**Calculated minimum direct gap, ionisation energy and surface energy of films with (11-20) faces**

Using VASP 6.6.1, we computed the minimum direct gap, ionisation energy and surface energy of 8 films with (11-20) faces at the PBE level. The results are listed in the table.

```
crystal,crystal structure,film,minimum direct gap (eV),ionisation energy (eV),surface energy (J/m²)
ScAlInN3(11-20),P3m1,6.3 Å,0.169,4.5,1.77
Sc2SeC(11-20),R-3m,7.0 Å,0.968,4.0,1.36
Al2AsP(11-20),P3m1,5.9 Å,1.401,5.6,0.76
LaCuO2(11-20),R-3m,3.9 Å,2.410,4.1,0.58
KSbO3(11-20),R-3,11.0 Å,2.270,6.3,0.56
GaInSe3(11-20),R3c,3.4 Å,0.751,6.0,0.30
LiGaSe2(11-20),R3m,4.1 Å,2.602,6.3,0.17
Zn3Cd2Te2S3(11-20),R3m,4.2 Å,2.347,5.7,0.12
```

For the majority of entries, a crystal whose ionisation energy is higher than that of another has a lower surface energy. For KSbO3(11-20) and Zn3Cd2Te2S3(11-20) the trend is reversed: KSbO3(11-20) has the higher ionisation energy of the two (6.3 eV against 5.7 eV), while its surface energy is higher (0.56 J/m² against 0.12 J/m²). Values of the surface energy span the interval between 0.12 J/m², found for Zn3Cd2Te2S3(11-20), and 1.77 J/m², found for ScAlInN3(11-20).